**Calculated formation energy, mean nearest-neighbour distance and band gap for crystals that contain caesium**

This table covers 9 crystals that contain caesium. It shows formation energy, mean nearest-neighbour distance and band gap. These were computed with PBEsol, using GPAW.

```
crystal,structure,formation energy (eV/atom),mean nearest-neighbour distance (Å),band gap (eV)
CsRbSnI6,P4_2/mmc,-1.1180,3.135,0.0
Cs2YAgBr6,P4/mmm,-1.6804,2.915,0.2
Cs2SiCl5F,I4mm,-1.9095,2.405,3.7
CsRbSnI6,P4/nmm,-1.1181,3.134,0.0
Cs2PbI5Br,I4mm,-1.0949,3.158,0.0
CsHgBr3,cubic perovskite,-1.1705,3.003,0.0
CsRbScTlCl6,F-43m,-1.9203,2.795,3.2
Cs2SnI5Br,I4mm,-1.1921,3.078,0.0
CsKCa2Sb2,Pmmm,-0.5601,3.307,0.0
```

The mean nearest-neighbour distance ranges from 2.405 Å for Cs2SiCl5F to 3.307 Å for CsKCa2Sb2. Crystals with a higher formation energy mostly have a larger mean nearest-neighbour distance as well. Cs2SiCl5F and CsRbScTlCl6 are one exception. The formation energy of Cs2SiCl5F is higher (-1.9095 eV/atom against -1.9203 eV/atom). But its mean nearest-neighbour distance is smaller (2.405 Å against 2.795 Å).